**Table of substitution energy and distance to the site's neighbours: titanium-doped crystals that contain sulfur**

For 9 titanium-doped crystals that contain sulfur we calculated the substitution energy and distance to the site's neighbours with PBE+D3(BJ) in VASP. The values are set out in the following table.

```json
[
  {"crystal": "PtSnSeS3", "crystal structure": "Pm", "defect": "Ti-doped, cell of 24 atoms", "substitution energy (eV)": -1.8, "mean distance to neighbours (Å)": 2.489},
  {"crystal": "ZrMoS4", "crystal structure": "P-6m2", "defect": "Ti-doped, cell of 24 atoms", "substitution energy (eV)": 0.2, "mean distance to neighbours (Å)": 2.427},
  {"crystal": "Sn2SeS3", "crystal structure": "P3m1", "defect": "Ti-doped, +1% biaxial strain in the (0001) plane, cell of 24 atoms", "substitution energy (eV)": -1.8, "mean distance to neighbours (Å)": 2.509},
  {"crystal": "NbVS4", "crystal structure": "P-6m2", "defect": "Ti-doped, cell of 24 atoms", "substitution energy (eV)": -0.8, "mean distance to neighbours (Å)": 2.418},
  {"crystal": "NbMoS4", "crystal structure": "P-6m2", "defect": "Ti-doped, cell of 24 atoms", "substitution energy (eV)": -0.1, "mean distance to neighbours (Å)": 2.423},
  {"crystal": "HfSnSe2S2", "crystal structure": "Pm", "defect": "Ti-doped, cell of 24 atoms", "substitution energy (eV)": 0.9, "mean distance to neighbours (Å)": 2.530},
  {"crystal": "Hf3Se5S", "crystal structure": "P3m1", "defect": "Ti-doped, cell of 36 atoms", "substitution energy (eV)": 1.0, "mean distance to neighbours (Å)": 2.534},
  {"crystal": "PtSeS", "crystal structure": "P3m1", "defect": "Ti-doped, cell of 24 atoms", "substitution energy (eV)": -1.9, "mean distance to neighbours (Å)": 2.576},
  {"crystal": "NbSbS4", "crystal structure": "P3m1", "defect": "Ti-doped, cell of 24 atoms", "substitution energy (eV)": -0.8, "mean distance to neighbours (Å)": 2.468}
]
```

The substitution energy shows no clear dependence on the distance to the site's neighbours in these results. The substitution energy ranges from -1.9 eV for Ti-doped PtSeS to 1.0 eV for Ti-doped Hf3Se5S. Defect energies are given for neutral defects, with atoms exchanged with the pure elements.